### Results for films with (100) faces: minimum direct gap, surface energy, ionisation energy and electron affinity

Calculated values of minimum direct gap, surface energy, ionisation energy and electron affinity for 8 films with (100) faces are given below. All runs used PBE+D3 in SIESTA.

| crystal | crystal structure | film | minimum direct gap (eV) | surface energy (J/m²) | ionisation energy (eV) | electron affinity (eV) |
|---|---|---|---|---|---|---|
| CdSO4(100) | Pmn2_1 | 13.2 Å | 3.048 | 0.6 | 7.38 | 4.8 |
| CaHgF4(100) | Cmmm | 10.9 Å | 2.152 | 0.6 | 7.62 | 5.6 |
| LaSbO4(100) | Pbcn | 8.1 Å | 2.138 | 1.4 | 6.44 | 4.3 |
| AlGa4As4P(100) | I-4m2 | 4.0 Å | 1.626 | 0.7 | 5.18 | 3.6 |
| AgP2(100) | P2_1/c | 11.3 Å | 1.061 | 0.7 | 3.76 | 2.7 |
| NaZnP(100) | P4/nmm | 12.0 Å | 0.863 | 0.9 | 3.49 | 2.6 |
| ZnSnO3(100) | C2/m | 19.0 Å | 0.493 | 1.0 | 6.02 | 5.6 |
| MgPbO2(100) | P4/nmm | 8.0 Å | 0.310 | 1.2 | 4.31 | 4.0 |

- A higher ionisation energy tended to go with a larger electron affinity in this table.
- CdSO4(100) and ZnSnO3(100) were one exception. Although CdSO4(100) had the higher ionisation energy (7.38 eV, against 6.02 eV for ZnSnO3(100)), its electron affinity of 4.8 eV was smaller than the 5.6 eV of ZnSnO3(100).
- Mean ionisation energy: 4.14 eV for the 3 crystals that contain phosphorus, 6.35 eV for the others.